This table lists the gap between filled and empty levels and maximum atomic spin moment of 6 point defects in crystals that contain oxygen. The values were calculated with DD-RSH-CAM in the unnamed code. The atomic positions and cells were relaxed with PBEsol beforehand.

```
crystal    crystal structure                        defect  gap between filled and empty levels (eV)  max. spin moment of an atom (μB)
SiO2                      C2                        25% Sb                                       5.3                              0.26
NiO                     R-3m    Mn-doped, cell of 28 atoms                                       3.5                              4.40
Ba2LaNbO6               I4/m  La vacancy, cell of 39 atoms                                       2.0                              0.65
ZrO2                  P2_1/c    Gd-doped, cell of 24 atoms                                       1.6                              6.96
BaNiO3                P6_3mc    Cu-doped, cell of 30 atoms                                       0.0                              1.35
KNbO3                   P4mm    Hf-doped, cell of 30 atoms                                       0.0                              0.16
```

Knowing the gap between filled and empty levels of a crystal in this table does not help much to guess its maximum atomic spin moment.